**Calculated gap between filled and empty levels and defect formation energy of point defects in crystals that contain selenium**

The table below lists the gap between filled and empty levels and defect formation energy of 11 point defects in crystals that contain selenium, calculated at the PBEsol level with GPAW.

```json
[
  {"crystal": "MgSe", "crystal structure": "rock salt", "defect": "O interstitial, cell of 33 atoms", "gap between filled and empty levels (eV)": 1.8, "defect formation energy (eV)": -1.055},
  {"crystal": "Ga2Se3", "crystal structure": "I4_1md", "defect": "Se vacancy (3-fold site), cell of 39 atoms", "gap between filled and empty levels (eV)": 1.4, "defect formation energy (eV)": 0.961},
  {"crystal": "Zn2TeSe", "crystal structure": "P-4m2", "defect": "Te-on-Se antisite, cell of 32 atoms", "gap between filled and empty levels (eV)": 1.0, "defect formation energy (eV)": 0.479},
  {"crystal": "Mg3Cd3Se2S4", "crystal structure": "Cm", "defect": "Cd-on-Mg antisite (next to 5 S and 1 Se), cell of 36 atoms", "gap between filled and empty levels (eV)": 0.4, "defect formation energy (eV)": 1.784},
  {"crystal": "K2Se", "crystal structure": "I4/mmm", "defect": "Se-on-K antisite, +1.5% biaxial strain in the (001) plane, cell of 24 atoms", "gap between filled and empty levels (eV)": 0.2, "defect formation energy (eV)": 5.681},
  {"crystal": "InCuSe2", "crystal structure": "P-4m2", "defect": "In vacancy, cell of 31 atoms", "gap between filled and empty levels (eV)": 0.0, "defect formation energy (eV)": 2.446},
  {"crystal": "Bi2SeO2", "crystal structure": "I4/mmm", "defect": "Bi vacancy, cell of 24 atoms", "gap between filled and empty levels (eV)": 0.0, "defect formation energy (eV)": 4.396},
  {"crystal": "Sn4Pb2Se3S3", "crystal structure": "Pm", "defect": "Se-on-Pb antisite (next to 5 S and 1 Se), cell of 24 atoms", "gap between filled and empty levels (eV)": 0.0, "defect formation energy (eV)": 2.030},
  {"crystal": "Na3CaLuSe4", "crystal structure": "P-43m", "defect": "Na-on-Ca antisite, cell of 36 atoms", "gap between filled and empty levels (eV)": 0.0, "defect formation energy (eV)": 2.049},
  {"crystal": "Ge3Sn3TeSe5", "crystal structure": "P3m1", "defect": "Se interstitial, cell of 37 atoms", "gap between filled and empty levels (eV)": 0.0, "defect formation energy (eV)": 1.554},
  {"crystal": "HfSeS", "crystal structure": "–", "defect": "Se vacancy, sheet, cell of 35 atoms", "gap between filled and empty levels (eV)": 0.0, "defect formation energy (eV)": 2.908}
]
```

- The highest defect formation energy in the table is found for the Se-on-K antisite in K2Se, at 5.681 eV, and the lowest for the O interstitial in MgSe, at −1.055 eV.
- Across the table, the gap between filled and empty levels generally runs opposite to the defect formation energy: where the defect formation energy is higher, the gap between filled and empty levels is usually smaller.
- Not all pairs follow the trend. For the Se-on-K antisite in K2Se, the defect formation energy is higher than for the Se-on-Pb antisite in Sn4Pb2Se3S3 (5.681 eV against 2.030 eV), while the gap between filled and empty levels of the Se-on-K antisite in K2Se (0.2 eV) is larger than that of the Se-on-Pb antisite in Sn4Pb2Se3S3 (0.0 eV).

Defect energies are for neutral defects and for atoms exchanged with the pure elements.